Crystals of space group Cmc2_1: band gap, minimum optical phonon frequency, maximum zone-centre phonon frequency without LO shift and mean nearest-neighbour distance

This table gathers calculated band gap, minimum optical phonon frequency, maximum zone-centre phonon frequency without LO shift and mean nearest-neighbour distance for 8 crystals of space group Cmc2_1. The calculations were done in the unnamed code with rVV10.

| crystal | band gap (eV) | min. optical phonon at Γ (cm⁻¹) | max. phonon at Γ, no LO shift (cm⁻¹) | mean nearest-neighbour distance (Å) |
|---|---|---|---|---|
| GaInO3 | 1.2 | 69.30 | 668 | 1.947 |
| SrSnO2 | 1.0 | -118.56 | 520 | 2.241 |
| BaSnO2 | 1.4 | -115.77 | 537 | 2.256 |
| GaInS3 | 1.3 | 39.53 | 360 | 2.370 |
| GaInSeS2 | 0.9 | 36.40 | 353 | 2.398 |
| In2S3 | 0.8 | 37.21 | 331 | 2.525 |
| ScInTe3 | 0.3 | 30.97 | 217 | 2.860 |
| In2Te3 | 0.0 | 22.47 | 173 | 2.876 |

The largest band gap belongs to BaSnO2 (1.4 eV). The smallest band gap belongs to In2Te3 (0.0 eV). Crystals with a larger band gap mostly have a higher maximum zone-centre phonon frequency without LO shift as well. BaSnO2 and GaInO3 go against this. Although BaSnO2 has the larger band gap of the two, 1.4 eV against 1.2 eV, its maximum zone-centre phonon frequency without LO shift is lower, 537 cm⁻¹ against 668 cm⁻¹. Among the crystals that contain oxygen, 3 in all, the mean band gap is 1.2 eV, while the remaining crystals average 0.7 eV. The table uses negative numbers for imaginary phonon frequencies. So wherever a negative frequency shows up, we can conclude that the structure is not stable in this form.